**Crystals that contain scandium: band gap and volume per atom**

We calculated the band gap and volume per atom of 6 crystals that contain scandium. The method was GFN1-xTB, and the program was tblite 0.8.0. The column for mean atomic mass needs no calculation. The formula of each crystal determines it.

| crystal | mean atomic mass (u) | band gap (eV) | volume per atom (Å³) |
|---|---|---|---|
| ScB3N4 (Pm) | 17 | 0.46 | 7.7 |
| ScB4N5 (R3m) | 16 | 0.42 | 6.8 |
| ScB7P8 (P-6m2) | 23 | 0.29 | 15.5 |
| ScB4P5 (R3m) | 24 | 0.00 | 13.4 |
| ScB5P6 (Amm2) | 24 | 0.00 | 15.4 |
| ScB5P6 (P-62m) | 24 | 0.00 | 15.4 |

Mean atomic mass and band gap tend to move in opposite directions. Where the mean atomic mass is higher, the band gap is usually smaller. The trend does not hold for ScB3N4 and ScB4N5. ScB3N4 has a higher mean atomic mass than ScB4N5 (17 u and 16 u). Its band gap of 0.46 eV is still larger than the 0.42 eV of ScB4N5.